Calculations with PBE in GPAW gave the densities of states near the Fermi level of 17 crystals that contain silver, which are collected in the table below. The mean atomic mass given in the table was not a result of the calculations but followed from the chemical formula.

```
crystal         structure  DOS within 0.2 eV of the Fermi level (states/eV per atom)  mean atomic mass (u)
In2AgS4            I4/mmm                                                       0.75                  66.5
InAgSO               P3m1                                                       0.41                  67.7
Li3Ag5               P3m1                                                       0.33                  70.0
Al2Cu3Ag3              Pm                                                       0.32                  71.0
MgAg2                C2/c                                                       0.27                  80.0
MgAg2                C2/m                                                       0.27                  80.0
AlAgRhRu            F-43m                                                       1.23                  84.7
InCu2Ag             P-6m2                                                       0.34                  87.4
MgCdAg2            P4/mmm                                                       0.26                  88.1
Ag3As            P6_3/mmc                                                       0.33                  99.6
SrAg2                Imma                                                       0.36                 101.1
Ni3Ag2AuSn2          Pmm2                                                       0.55                 103.3
AgAuO        half-Heusler                                                       0.97                 106.9
InAg                 C2/m                                                       0.33                 111.3
LaInAg2           Heusler                                                       0.40                 117.4
GaAg3Au3Sb            R3m                                                       0.28                 138.3
Ag3Au3Sn2             R3m                                                       0.22                 144.0
```

No clear relation between the density of states near the Fermi level and the mean atomic mass was apparent in this table. The density of states near the Fermi level ranged from 0.22 states/eV per atom for Ag3Au3Sn2 to 1.23 states/eV per atom for AlAgRhRu.